The table lists the formation energy and density of 9 crystals that contain antimony, calculated at the r2SCAN level with VASP.

```
crystal              formation energy (eV/atom)  density (g/cm³)
Ga3In3Sb5As (Cm)                          −0.24            5.551
AlGa10InSb8As4 (P1)                       −0.28            5.368
Ga5InSb5As (Cm)                           −0.24            5.517
Mg6AuSb (Amm2)                            −0.20            4.435
WSb2 (Pnnm)                                0.40           10.274
KGeSb (P6_3mc)                            −0.33            4.020
NaPbSb (P4/nmm)                           −0.22            5.697
In5Sb4P (R3m)                             −0.23            5.454
Bi2SbAs5Te6 (Pm)                          −0.02            6.606
```

The highest density in the table, 10.274 g/cm³, belongs to WSb2, and the lowest, 4.020 g/cm³, to KGeSb. In general, the formation energy is higher where the density is higher, although the relation is not strict. A counterexample is given by Ga3In3Sb5As and Mg6AuSb. With a density of 5.551 g/cm³, Ga3In3Sb5As exceeds Mg6AuSb (4.435 g/cm³) in this respect, but its formation energy, −0.24 eV/atom, is lower than the −0.20 eV/atom found for Mg6AuSb.